## Bulk modulus and elastic constant C11 of crystals that contain nitrogen

Unnamed-code calculations with PBEsol provided the bulk modulus and elastic constant C11 of the 10 crystals that contain nitrogen in the table.

```
crystal	bulk modulus (GPa)	C11 (GPa)
ZrVN (P4/nmm)	233.4	398.28
B4PN3 (P-43m)	288.6	577.04
Nb5CN4 (I4/m)	326.2	591.92
Ta3MoN2 (P3m1)	286.1	442.54
NbVN2 (P-6)	340.1	608.23
YSc2In2N5 (R3m)	188.8	364.57
TaV2N3 (P-6m2)	352.2	650.11
Y3ScIn4B4N12 (P3m1)	85.5	196.88
AlGa3P2N2 (P3m1)	110.9	170.58
ScAlN2 (P3m1)	166.2	269.93
```

The highest and lowest values of the bulk modulus are those of TaV2N3 (352.2 GPa) and Y3ScIn4B4N12 (85.5 GPa). A higher bulk modulus tends to accompany a higher elastic constant C11, though not in every case. Contrary to this tendency, the elastic constant C11 of AlGa3P2N2 (170.58 GPa) is lower than that of Y3ScIn4B4N12 (196.88 GPa), even though the bulk modulus of AlGa3P2N2 (110.9 GPa) is higher than that of Y3ScIn4B4N12 (85.5 GPa). The mean bulk modulus is 146.8 GPa for the 3 crystals that contain scandium and 276.8 GPa for the rest.